Table of crystals that contain gold with density of states near the Fermi level, mean nearest-neighbour distance and formation energy

I computed density of states near the Fermi level, mean nearest-neighbour distance and formation energy for 7 crystals that contain gold with r2SCAN, using VASP 6.6.1. The results are in the table. The mean atomic mass is not a calculated result. It follows from the formula.

```
crystal             mean atomic mass (u)  DOS within 0.2 eV of the Fermi level (states/eV per atom)  mean nearest-neighbour distance (Å)  formation energy (eV/atom)
AuO2 (fluorite)                       76                                                        0.8                                2.225                        0.49
Be4CdAu3 (R3)                         92                                                        0.2                                2.452                       -0.02
Cu4AuSn (C2)                          95                                                        0.3                                2.629                        0.01
CdAu2GeTe4 (I-42m)                   136                                                        0.1                                2.697                       -0.16
CuAuPd2Sn2 (P-3m1)                   118                                                        0.3                                2.715                       -0.22
InAu3 (Fm-3m)                        176                                                        0.3                                2.888                       -0.10
AgAuPb3 (C2)                         185                                                        0.4                                2.930                        0.02
```

The density of states near the Fermi level is highest for AuO2, with 0.8 states/eV per atom, and lowest for CdAu2GeTe4, with 0.1 states/eV per atom. Where the density of states near the Fermi level is higher, the formation energy is mostly higher as well. CuAuPd2Sn2 and Be4CdAu3 go against this. CuAuPd2Sn2 has the higher density of states near the Fermi level (0.3 states/eV per atom against 0.2 states/eV per atom), yet its formation energy is lower: -0.22 eV/atom against -0.02 eV/atom.